### Computed volume per atom, band gap and density for a set of crystals of three elements

Using SIESTA at the PBE+D3 level, the volume per atom, band gap and density were computed for 13 crystals of three elements, and the table below reports them. The mean atomic mass is not a calculated result. It follows directly from the chemical formula.

| crystal | structure | mean atomic mass (u) | volume per atom (Å³) | band gap (eV) | density (g/cm³) |
|---|---|---|---|---|---|
| HgCdSe2 | P-4m2 | 117.7 | 28.5 | 0.000 | 6.85 |
| Cd4SeS3 | Cm | 78.1 | 26.2 | 1.098 | 4.96 |
| ZnCdSe2 | P-4m2 | 83.9 | 25.3 | 0.983 | 5.50 |
| AlIn3P4 | P-43m | 61.9 | 24.8 | 1.244 | 4.15 |
| SrAgAs | P6_3/mmc | 90.1 | 24.8 | 0.000 | 6.04 |
| BaClF | P4/nmm | 63.9 | 23.1 | 5.869 | 4.61 |
| Rb2PbO3 | Cmcm | 71.0 | 21.1 | 1.126 | 5.58 |
| Bi2SO2 | R-3m | 96.4 | 19.8 | 1.187 | 8.07 |
| LiCdP | half-Heusler | 50.1 | 18.4 | 0.787 | 4.52 |
| Ca2SnO4 | Pbam | 37.6 | 13.4 | 2.587 | 4.66 |
| CdCO3 | R-3c | 34.5 | 11.8 | 2.788 | 4.86 |
| MgSiN2 | P3m1 | 20.1 | 11.0 | 1.426 | 3.03 |
| LiH2N | P-42_1m | 5.7 | 7.0 | 3.954 | 1.37 |

In general, a higher mean atomic mass goes along with a smaller band gap in these crystals, with some exceptions. Not every pair fits the tendency. The mean atomic mass of BaClF (63.9 u) is higher than that of MgSiN2 (20.1 u), but the band gap of BaClF, 5.869 eV, is larger than the 1.426 eV found for MgSiN2. The tendency is broken by Bi2SO2 and LiCdP as well, since Bi2SO2 has the higher mean atomic mass (96.4 u against 50.1 u) while its band gap, 1.187 eV, is larger than the 0.787 eV of LiCdP. Calculations with PBE+D3 usually give band gaps that are smaller than the measured ones.